For 15 crystals that contain oxygen, the volume per atom and band gap given below were calculated with LDA in VASP 6.6.1. The mean atomic mass requires no calculation, since the formula alone fixes it.

```
crystal	volume per atom (Å³)	mean atomic mass (u)	band gap (eV)
IrRuO4 (I4_1md)	10.2	59.5	0.00
Ta2NbRuO8 (Cmmm)	11.3	57.0	0.00
Ba2ScBiO6 (P4/mmm)	14.6	62.5	0.00
Ba2TiNbO6 (P4/mmm)	12.9	51.1	0.00
Ba2TiTaO6 (P4/mmm)	12.9	59.9	0.00
V2InO4 (spinel)	11.3	40.1	0.00
BaCaPb2O6 (P4/mmm)	14.9	68.8	0.00
SrPbO2 (P4mm)	16.8	81.7	1.32
SnO2 (CdI2 type)	13.0	50.2	1.82
TaPb2BiO6 (R-3)	14.5	90.0	1.90
Pb3AsPO8 (R3m)	13.4	65.8	3.06
Sr2ZrO4 (I4/mmm)	14.9	47.2	3.14
SrHf2PbO6 (P4/mmm)	13.5	74.8	3.27
Mg7ZnO8 (Cmmm)	9.1	22.7	3.72
SiGeN2O (Cc)	12.7	28.9	3.96
```

A mean band gap of 0.00 eV is found for the 4 crystals that contain barium, compared with 2.02 eV for all others. No consistent trend links the mean atomic mass to the band gap here.